The gap between filled and empty levels and maximum atomic spin moment of point defects in crystals that contain fluorine, as calculated

All values in the table come from LDA calculations in GPAW 26.7.0, and they cover the gap between filled and empty levels and maximum atomic spin moment of 15 point defects in crystals that contain fluorine. For the geometries, I used structures relaxed with PBE.

```
crystal  crystal structure                                                               defect  gap between filled and empty levels (eV)  max. spin moment of an atom (μB)
LiMnF3              P6_322                                    Cu interstitial, cell of 31 atoms                                     0.000                               4.5
Na2LiF3              P-3m1                                         Li vacancy, cell of 23 atoms                                     0.000                               0.1
ZnF2                rutile                      25% Ag, +1.6% biaxial strain in the (001) plane                                     0.000                               0.6
LiBiF6                 R-3                                           Hf-doped, cell of 32 atoms                                     0.000                               0.1
KNaTiF6              F-43m                                           Ba-doped, cell of 36 atoms                                     0.000                               0.2
LiPF6                  R-3   Sn-doped, +3% biaxial strain in the (0001) plane, cell of 32 atoms                                     0.000                               0.1
CaZnF4              I4_1/a                                         Zn vacancy, cell of 23 atoms                                     0.025                               0.1
AlTlF4              I4/mcm                                           Ge-doped, cell of 24 atoms                                     0.105                               0.3
MgHgF4                Cmmm   S-doped, −0.8% biaxial strain in the (100) plane, cell of 24 atoms                                     0.187                               0.4
GaF3                  R-3c                                         Ga vacancy, cell of 31 atoms                                     0.284                               0.4
MgF2                rutile  Sb-doped, +1.5% biaxial strain in the (001) plane, cell of 24 atoms                                     0.362                               0.3
KSrCO3F               Amm2  Bi-doped, +2% biaxial strain in the (11-20) plane, cell of 28 atoms                                     0.383                               0.3
NaAuF4              I4/mcm                                           Sn-doped, cell of 24 atoms                                     0.514                               0.6
AlF3             ReO3 type                                          F vacancy, cell of 31 atoms                                     0.676                               0.1
LiF              rock salt                                          F vacancy, cell of 31 atoms                                     1.004                               0.0
```

Between the maximum atomic spin moment and the gap between filled and empty levels there is no clear connection in these results.